Using UPET with PET-OMAD-S, we computed the estimated Vickers hardness and Debye temperature of 11 crystals that contain antimony. The results are listed in the table.

| crystal | structure | estimated Vickers hardness (GPa) | elastic Debye temperature (K) |
|---|---|---|---|
| AlIn5Sb4As2 | Cm | 3.19 | 207 |
| InBSb2 | P3m1 | 3.28 | 215 |
| Al2Ga2Sb3P | Amm2 | 4.33 | 277 |
| Al4Sb3As | P3m1 | 4.40 | 292 |
| Al5Sb3As2 | Imm2 | 4.71 | 307 |
| Al2SbAs | P-4m2 | 4.90 | 319 |
| Al4SbAs2P | Cm | 5.12 | 355 |
| Al2GaSbAs2 | Cm | 5.18 | 316 |
| Al6SbAs3P2 | Cm | 5.45 | 378 |
| Al4SbP3 | P-43m | 5.54 | 413 |
| Al3Ga3SbAs3P2 | Cm | 5.75 | 350 |

The Debye temperature ranged from 207 K for AlIn5Sb4As2 to 413 K for Al4SbP3. I found that a higher estimated Vickers hardness usually went together with a higher Debye temperature. The trend was broken by Al3Ga3SbAs3P2 and Al6SbAs3P2: although the estimated Vickers hardness of Al3Ga3SbAs3P2 (5.75 GPa) was higher than that of Al6SbAs3P2 (5.45 GPa), its Debye temperature (350 K) was lower than that of Al6SbAs3P2 (378 K).